Work function, density of states near the Fermi level and surface energy for a set of films that contain molybdenum

For 8 films that contain molybdenum, the work function, density of states near the Fermi level and surface energy were calculated with PBEsol using GPAW. The results are collected in the following table.

| crystal | crystal structure | film | work function (eV) | DOS within 0.2 eV of the Fermi level (states/eV per atom) | surface energy (J/m²) |
|---|---|---|---|---|---|
| WMoO4(010) | Cmmm | 7.0 Å | 5.46 | 0.412 | 1.361 |
| WMoN2(11-20) | P3m1 | 4.4 Å | 3.72 | 0.487 | 1.635 |
| Ti2Mo2CN(100) | Imm2 | 4.2 Å | 3.63 | 0.932 | 2.131 |
| TiMoSi2(100) | Pmn2_1 | 7.9 Å | 4.36 | 0.726 | 2.198 |
| Mo2Si3Ge(010) | Amm2 | 9.1 Å | 4.29 | 0.478 | 2.271 |
| TaWMo2Si8(010) | Cmm2 | 7.9 Å | 4.42 | 0.458 | 2.474 |
| W2MoSi6(100) | C2/m | 11.7 Å | 4.47 | 0.450 | 2.748 |
| W2Mo5(100) | C2/m | 14.0 Å | 4.21 | 0.750 | 3.683 |

No clear relation between the density of states near the Fermi level and the surface energy is apparent in this table. The surface energy ranges from 1.361 J/m² for WMoO4(010) to 3.683 J/m² for W2Mo5(100).